Ionisation energy, band gap and electron affinity of films with (11-20) faces

Calculated values of ionisation energy, band gap and electron affinity are reported here for 8 films with (11-20) faces. They were obtained with VASP 6.6.1 at the PBEsol+D3(BJ) level. Structural relaxation had been carried out with r2SCAN before the present calculations.

| crystal | crystal structure | film | ionisation energy (eV) | band gap (eV) | electron affinity (eV) |
|---|---|---|---|---|---|
| CaSb2O6(11-20) | P-31m | 10.6 Å | 7.169 | 1.920 | 5.25 |
| ZnSe(11-20) | wurtzite | 6.1 Å | 5.936 | 2.272 | 3.66 |
| Zn2BeSe2S(11-20) | P3m1 | 5.7 Å | 5.934 | 2.081 | 3.85 |
| Al2GaAs3(11-20) | P3m1 | 6.0 Å | 5.302 | 0.318 | 4.98 |
| Si2Ge2SnC(11-20) | P3m1 | 3.8 Å | 4.939 | 0.630 | 4.31 |
| AlBN2(11-20) | R3m | 4.3 Å | 4.822 | 1.037 | 3.78 |
| CaCd2P2(11-20) | P-3m1 | 8.6 Å | 4.347 | 0.695 | 3.65 |
| CaBe2As2(11-20) | P-3m1 | 7.7 Å | 4.115 | 1.335 | 2.78 |

The values of electron affinity span the interval between 2.78 eV, for CaBe2As2(11-20), and 5.25 eV, for CaSb2O6(11-20). On the whole, the electron affinity tends to be larger where the ionisation energy is higher. The trend does not hold for ZnSe(11-20) and Si2Ge2SnC(11-20). The ionisation energy is higher for ZnSe(11-20) (5.936 eV) than for Si2Ge2SnC(11-20) (4.939 eV), but the electron affinity of ZnSe(11-20), 3.66 eV, is smaller than the 4.31 eV of Si2Ge2SnC(11-20).